# Outward shift of the neighbours and maximum shift of a host atom in a set of point defects in crystals that contain antimony

The table lists 12 point defects in crystals that contain antimony with their outward shift of the neighbours and maximum shift of a host atom. All values were calculated with MACE-MPA-0+D3(BJ) in MACE 0.3.16.

```
crystal       crystal structure                                                                       defect  mean outward shift of neighbours (Å)  max. shift of a host atom (Å)
Al7Sb2As2P3                 R3m                                   Sb vacancy (site 1 of 2), cell of 55 atoms                                 -0.55                           0.62
InBi4SbTe9                   P1                                   Bi vacancy (site 4 of 4), cell of 29 atoms                                 -0.05                           0.22
Sb2TeSe2                   R-3m  Te-on-Sb antisite, +1% biaxial strain in the (0001) plane, cell of 35 atoms                                  0.01                           0.08
Al4SbAs3                   Pmm2                                          As-on-Sb antisite, cell of 32 atoms                                 -0.16                           0.16
Sb2Te2O                    C2/m                                                  O vacancy, cell of 29 atoms                                  0.24                           0.58
Cd2Sb2O7                  Fd-3m                                    O vacancy (4-fold site), cell of 43 atoms                                  0.17                           0.18
Sb2Te3                     R-3m                            Sb-on-Te antisite (6-fold site), cell of 35 atoms                                 -0.06                           0.06
ScSb3Te4Se2                 R3m                            Te-on-Sb antisite (site 2 of 3), cell of 30 atoms                                  0.01                           0.07
Ga2In3Sb2As3                R3m                           In-on-Sb antisite (next to 4 In), cell of 30 atoms                                 -0.05                           0.12
Sb2TeSe                    P3m1                                   Sb vacancy (site 1 of 6), cell of 35 atoms                                  0.04                           0.16
NaCdSb                     Pnma                                                 Na vacancy, cell of 23 atoms                                 -0.03                           0.13
Sb2Se3                     Pnma                                   Sb vacancy (5-fold site), cell of 39 atoms                                 -0.07                           0.56
```

Of all the crystals here, the Sb vacancy in Al7Sb2As2P3 has the largest maximum shift of a host atom: 0.62 Å. At the other end sits the Sb-on-Te antisite in Sb2Te3, with 0.06 Å. Knowing the maximum shift of a host atom of a crystal here does not help to guess its outward shift of the neighbours.